We calculated the longitudinal speed of sound and elastic constant C44 of 13 crystals of space group P-4m2. The method was r2SCAN+D3(BJ). The program was VASP. The results are collected in the table below.

| crystal | longitudinal speed of sound (km/s) | C44 (GPa) |
|---|---|---|
| HgCdTe2 | 3.0 | 19.89 |
| Al3GaSb2P2 | 5.7 | 50.18 |
| In2AsP | 4.6 | 43.07 |
| In2SbAs | 3.9 | 31.80 |
| Ga2SbAs | 4.6 | 46.68 |
| InBN2 | 7.7 | 116.82 |
| Cd2SeS | 3.9 | 23.15 |
| Mg2SeS | 5.5 | 28.96 |
| Al2SbAs | 5.4 | 48.55 |
| Ga2AsP | 5.6 | 69.10 |
| HgCdSe2 | 3.3 | 21.14 |
| CdHgS2 | 3.7 | 22.65 |
| Hg2SeS | 3.1 | 14.50 |

- Which crystal has the highest longitudinal speed of sound? The answer is InBN2, with 7.7 km/s. The lowest longitudinal speed of sound is found for HgCdTe2, with 3.0 km/s.
- The elastic constant C44 and the longitudinal speed of sound tend to move together. Where the elastic constant C44 is higher, the longitudinal speed of sound is usually higher too. A few crystals may not follow this.
- Not every crystal follows this trend. Compare Ga2SbAs with Mg2SeS. Ga2SbAs has the higher elastic constant C44 of the two, 46.68 GPa against 28.96 GPa. Yet its longitudinal speed of sound is lower, 4.6 km/s against 5.5 km/s.
- Consider Al2SbAs 5.4 km/s, Ga2SbAs 4.6 km/s, In2SbAs 3.9 km/s. From one crystal to the next, one element is replaced by the next heavier one in its group. Each time, the longitudinal speed of sound decreases.
- Let us compare averages. The 4 crystals that contain mercury have a mean longitudinal speed of sound of 3.3 km/s. The rest have a mean longitudinal speed of sound of 5.2 km/s.